Calculations with VASP 6.6.1 at the PBEsol level have now been completed for 6 crystals of space group P4/mbm that contain tellurium, and the table gives their volume per atom and band gap. The column of mean atomic masses follows from each formula and needs no calculation.

| crystal | volume per atom (Å³) | band gap (eV) | mean atomic mass (u) |
|---|---|---|---|
| CrTeO6 | 12.155 | 0.00 | 34 |
| WTeO6 | 13.134 | 0.68 | 51 |
| GaTlTeSe | 27.459 | 0.41 | 120 |
| NaAsTe2 | 26.517 | 0.00 | 88 |
| RbAsTe2 | 33.920 | 0.00 | 104 |
| MoTeO6 | 13.012 | 0.28 | 40 |

For CrTeO6 0.00 eV, MoTeO6 0.28 eV, WTeO6 0.68 eV, the band gap increases steadily as one element moves down its group. Here, band gap seems unrelated to mean atomic mass.

Band gaps calculated with PBEsol are usually smaller than measured ones.